# Notes on elastic constant C13, bulk modulus and lattice parameter a of crystals of space group P-4m2

Below are the elastic constant C13, bulk modulus and lattice parameter a for 10 crystals of space group P-4m2. All values are my own calculations, done with PET-OMAD-S+D3(BJ) in UPET.

```
crystal,C13 (GPa),bulk modulus (GPa),a (Å)
AlGa2In3As6,51.4,63.79,4.1048
AlIn3P4,60.4,73.95,4.0426
AlB3P4,91.9,138.11,3.2761
GaAlSb2,42.7,54.72,4.2875
GaAlAs2,54.9,70.76,3.9721
Al2SbAs,48.6,62.39,4.1382
Zn6SeS5,65.9,78.88,3.7848
GaInP2,61.2,76.75,3.9504
Be2TeS,50.5,80.51,3.6753
In2SbAs,42.6,52.53,4.4024
```

On the whole, the bulk modulus is lower where the lattice parameter a is larger. AlIn3P4 and GaAlAs2 go against this. AlIn3P4 has the larger lattice parameter a of the two, 4.0426 Å compared with 3.9721 Å, but its bulk modulus, 73.95 GPa, is higher than the 70.76 GPa of GaAlAs2. Averaged over the 3 crystals that contain phosphorus, the bulk modulus is 96.27 GPa. For the rest it is 66.23 GPa.